Here we compare 10 crystals that contain zinc by their Young's modulus, mean nearest-neighbour distance and transverse speed of sound. The values are not measured but calculated, with PBEsol in VASP.

```
crystal,structure,Young's modulus (GPa),mean nearest-neighbour distance (Å),transverse speed of sound (km/s)
K6ZnCdH10,I-42m,29.76,2.1553,2.3
Zn6P3I2Br,P31m,37.98,2.3819,1.8
ZnCd3Se8,R-3,58.42,2.4999,1.9
ZnTe,zinc blende,63.23,2.6276,2.1
ZnCS3,R-3c,71.77,1.8611,2.8
Zn3SnTe4,Pm-3m,76.12,2.9165,2.1
SrZn5,P6/mmm,92.84,2.7011,2.4
MgZn2O3,P3m1,114.73,1.9731,3.0
MgZnO2,Pmc2_1,115.68,1.9677,3.2
Ti2ZnCdO6,R3,145.95,1.9259,3.1
```

On the whole, the Young's modulus is higher where the transverse speed of sound is higher, though the tendency is not without exceptions. The tendency has exceptions. One is K6ZnCdH10, which has a higher transverse speed of sound than ZnCd3Se8 (2.3 km/s against 1.9 km/s) but a Young's modulus of 29.76 GPa, lower than the 58.42 GPa of ZnCd3Se8. Averaged over the 3 crystals that contain oxygen, the transverse speed of sound is 3.1 km/s. Over the remaining crystals it is 2.2 km/s.